# Table of Sommerfeld coefficient, maximum instantaneous d-shell moment and quasiparticle mass enhancement for crystals that contain oxygen

The table below lists the Sommerfeld coefficient, maximum instantaneous d-shell moment and quasiparticle mass enhancement of 13 crystals that contain oxygen, calculated with PBEsol+DMFT in w2dynamics. Before these calculations, all structures had been relaxed with r2SCAN. DMFT describes the paramagnet at 600 K.

```
crystal	structure	Sommerfeld coefficient γ (mJ/(K²·mol of atoms))	max. instantaneous moment of a d shell (μB)	mass enhancement
Ca2TaFeO6	P4/mmm	0.334	4.6	1.0
SrPd2O6	P-31m	2.614	1.2	1.1
GaMoO4	Cmmm	1.119	1.6	1.2
IrRuO4	I4_1md	1.743	1.5	1.3
YCuO3	cubic perovskite	0.635	1.0	1.3
Ca2NbO4	I4/mmm	1.549	1.5	1.4
Ti2O3	R-3c	1.471	1.3	1.4
Ba3Nb2SnO9	P-3m1	1.569	1.5	1.4
Ti2AlO5	Cmcm	1.161	1.3	1.5
VO	P-62m	6.935	2.2	2.5
NiBiO3	cubic perovskite	1.517	1.3	2.6
NiBiO3	R-3c	2.596	1.4	2.6
Ca2Co2O5	P4/mmm	15.793	2.3	5.0
```

The maximum instantaneous d-shell moment ranges from 1.0 μB for YCuO3 up to 4.6 μB for Ca2TaFeO6. Knowing the maximum instantaneous d-shell moment of a crystal in this table tells you little about its Sommerfeld coefficient. Splitting the table helps here: 3 crystals contain calcium, with a mean maximum instantaneous d-shell moment of 2.8 μB, against 1.4 μB for the others.